Using PET-OMAD-S as implemented in UPET, the volume per atom and density of 9 crystals of space group I4/mmm were calculated. The results are shown below. The column for mean atomic mass needs no calculation, since it follows from the chemical formula.

```
crystal   volume per atom (Å³)  mean atomic mass (u)  density (g/cm³)
NaZn2Al2                 19.01                 41.54            3.628
SrAg2Si2                 19.53                 71.91            6.114
TiTa2N3                  10.18                 75.30           12.286
Ga5Te3S2                 22.03                 79.55            5.997
W3Si4Ge2                 13.88                 89.90           10.755
TaNi2                    12.77                 99.45           12.932
Rh                       13.81                102.91           12.373
Cd                       21.28                112.41            8.771
Ag2Te                    23.81                114.45            7.981
```

Among these crystals, Ag2Te has the largest volume per atom, at 23.81 Å³, and TiTa2N3 the smallest, at 10.18 Å³. The density and the volume per atom tend to move in opposite directions: a higher density usually comes with a smaller volume per atom. Not every pair follows the pattern. For Ag2Te and NaZn2Al2, the densities are 7.981 g/cm³ and 3.628 g/cm³, so Ag2Te has the higher density, yet the volumes per atom are 23.81 Å³ and 19.01 Å³, and the volume per atom of Ag2Te is the larger one. Even with more volume per atom, Ag2Te ends up denser than NaZn2Al2, because its mean atomic mass of 114.45 u exceeds the 41.54 u of NaZn2Al2. Since density is mean atomic mass over volume per atom, the heavier atoms decide the outcome.